# Crystals of space group P4/mmm: linear thermal expansion coefficient at 300 K and longitudinal speed of sound

Each row gives the linear thermal expansion coefficient at 300 K and longitudinal speed of sound of one of 10 crystals of space group P4/mmm, as calculated with PBEsol in VASP.

| crystal | linear thermal expansion at 300 K (×10⁻⁶/K) | longitudinal speed of sound (km/s) |
|---|---|---|
| ZrNbC2 | 6 | 8.595 |
| Al2NiOs | 8 | 6.145 |
| NbRhIr2 | 6 | 5.996 |
| Al3Ag | 19 | 5.537 |
| PtRh | 8 | 5.156 |
| CaPbF4 | 21 | 4.550 |
| Ca2TeSe | 17 | 4.475 |
| RbCu4S3 | 29 | 3.990 |
| Ag2BrCl | 30 | 3.247 |
| K2PdBr4 | 47 | 2.447 |

Crystals with a higher longitudinal speed of sound mostly have a smaller linear thermal expansion coefficient at 300 K. Al2NiOs and NbRhIr2 do not fit. The longitudinal speed of sound is higher for Al2NiOs (6.145 km/s against 5.996 km/s), while the linear thermal expansion coefficient at 300 K of Al2NiOs is larger (8 ×10⁻⁶/K against 6 ×10⁻⁶/K).